## Surface energy and mean nearest-neighbour distance of films with (100) faces

We worked through 9 films with (100) faces in UPET, computing the surface energy and mean nearest-neighbour distance of each with PET-MAD-S 1.6, and the results went into the table below.

```
crystal       crystal structure    film  surface energy (J/m²)  mean nearest-neighbour distance (Å)
TiMoN(100)                I-4m2   4.2 Å                    2.1                                 2.08
PdPt4(100)                 C2/m   8.0 Å                    1.9                                 2.67
NbAs(100)                I4_1md   3.5 Å                    1.9                                 2.50
Zn3Ru(100)               I4/mmm   7.4 Å                    1.7                                 2.55
Si3GeC2(100)              I-4m2   9.8 Å                    1.4                                 1.94
ZrPtSi2(100)             Pmn2_1   4.1 Å                    1.4                                 2.49
YTeF(100)                P4/nmm   6.1 Å                    0.7                                 2.48
NaAlSi(100)              P4/nmm   4.1 Å                    0.7                                 2.62
TiAg4S4(100)              I-42m  11.8 Å                    0.5                                 2.38
```

Looking down the surface energy column, TiMoN(100) came out on top with 2.1 J/m², while TiAg4S4(100) was at the other end with 0.5 J/m². The mean nearest-neighbour distances and surface energies in the table did not line up in any clear way.